**Crystals that contain palladium, Fermi velocity and mean nearest-neighbour distance from calculation**

Calculations with LDA in GPAW give the Fermi velocity and mean nearest-neighbour distance of the 10 crystals that contain palladium shown in the table.

| crystal | mean Fermi velocity (×10⁵ m/s) | mean nearest-neighbour distance (Å) |
|---|---|---|
| SrPd (Cmcm) | 3.4 | 2.90 |
| ScPd2Sn (Heusler) | 4.9 | 2.78 |
| InAgAuPd (F-43m) | 11.7 | 2.78 |
| AlPd3 (Cu3Au type) | 3.6 | 2.70 |
| LiPd2Sn (Heusler) | 8.8 | 2.68 |
| GaNiPd2 (Pmm2) | 2.8 | 2.58 |
| LiPd2Ge (Heusler) | 7.3 | 2.57 |
| Al2PdRu (P4/mmm) | 7.7 | 2.56 |
| PdGe (NiAs type) | 7.2 | 2.54 |
| CoCuPdSn (P3m1) | 1.7 | 2.41 |

- Mean nearest-neighbour distance and Fermi velocity are not clearly related in these crystals.
- Among these crystals the mean nearest-neighbour distance is largest for SrPd (2.90 Å) and smallest for CoCuPdSn (2.41 Å).
- The mean nearest-neighbour distance of GaNiPd2 (2.58 Å) is close to that of LiPd2Ge (2.57 Å), while the Fermi velocity is 2.8 ×10⁵ m/s and 7.3 ×10⁵ m/s respectively.